### The minimum direct gap and volume per atom of crystals of two elements from calculations

This table gives calculated minimum direct gap and volume per atom for 7 crystals of two elements. All values come from LDA+SOC calculations that we run in the unnamed plane-wave code.

| crystal | structure | minimum direct gap (eV) | volume per atom (Å³) |
|---|---|---|---|
| Y2Se3 | P-3m1 | 1.38 | 25.031 |
| MoS2 | R3m | 1.76 | 16.904 |
| SnC | zinc blende | 0.94 | 15.572 |
| Y2O3 | P-3m1 | 4.68 | 12.880 |
| Y2S3 | P-3m1 | 1.80 | 21.957 |
| InP | zinc blende | 0.55 | 24.699 |
| TiC | zinc blende | 0.28 | 12.539 |

The minimum direct gap ranges from 0.28 eV for TiC up to 4.68 eV for Y2O3. For this set of crystals, knowing the volume per atom tells us little about the minimum direct gap. Here only one element changes, each time to the one below it in the same group, and the minimum direct gap drops every time (Y2O3 4.68 eV, Y2S3 1.80 eV, Y2Se3 1.38 eV).